Minimum direct gap and volume per atom in a set of crystals of two elements

Below are the minimum direct gap and volume per atom of 14 crystals of two elements. All values were calculated with r2SCAN in VASP.

```
crystal     structure  minimum direct gap (eV)  volume per atom (Å³)
BeBr2          P3_121                      5.9                  25.7
CdCl2            Pnnm                      3.4                  24.9
Li2O     antifluorite                      6.4                   7.9
Sc2O3            Ia-3                      4.4                  12.0
ZnO            P6_3mc                      1.2                  11.9
BN           wurtzite                      9.0                   5.9
MgO         NiAs type                      5.4                   9.4
Si7C            I-42m                      0.6                  17.1
SiC              C2/m                      1.3                  10.8
V2O5             Pbam                      1.6                  13.6
MnO2             Pnnm                      0.3                   9.2
ZrO2         I4_1/amd                      4.7                  14.4
PdP2             Pa-3                      0.9                  15.7
Sc2O3        P4_2/mcm                      0.8                  13.2
```

For these crystals, knowing the volume per atom says little about the minimum direct gap. Among these crystals, the minimum direct gap is largest for BN (9.0 eV) and smallest for MnO2 (0.3 eV).